Listed below are the mean nearest-neighbour distance and band gap of 9 films with (110) faces, as calculated with HSE06 using the unnamed plane-wave code.

| crystal | crystal structure | film | mean nearest-neighbour distance (Å) | band gap (eV) |
|---|---|---|---|---|
| AuSbTe(110) | C2/c | 4.2 Å | 2.695 | 1.099 |
| GaAlSb2(110) | I-42d | 17.4 Å | 2.653 | 1.161 |
| Cd2SeS(110) | I-42d | 4.2 Å | 2.493 | 2.909 |
| ZnBeTe2(110) | I-42d | 4.1 Å | 2.413 | 3.478 |
| SnO2(110) | Pbcn | 3.7 Å | 1.956 | 3.549 |
| MgVO3(110) | Cmcm | 9.3 Å | 1.772 | 3.553 |
| Ba2Sn3O8(110) | C2/m | 17.1 Å | 2.117 | 3.599 |
| Mg2V2O7(110) | C2/m | 10.1 Å | 1.753 | 4.620 |
| ZrO2(110) | P2_1/c | 7.3 Å | 2.014 | 5.416 |

The band gap is largest for ZrO2(110) (5.416 eV) and smallest for AuSbTe(110) (1.099 eV). The mean nearest-neighbour distances and band gaps in the table are broadly anticorrelated: crystals with a larger mean nearest-neighbour distance mostly show a smaller band gap.

Counter to this tendency, the band gap of Ba2Sn3O8(110) (3.599 eV) is larger than that of SnO2(110) (3.549 eV), even though the mean nearest-neighbour distance of Ba2Sn3O8(110) is larger (2.117 Å vs 1.956 Å). A mean band gap of 4.147 eV is obtained for the 5 crystals that contain oxygen, compared with 2.162 eV for the rest.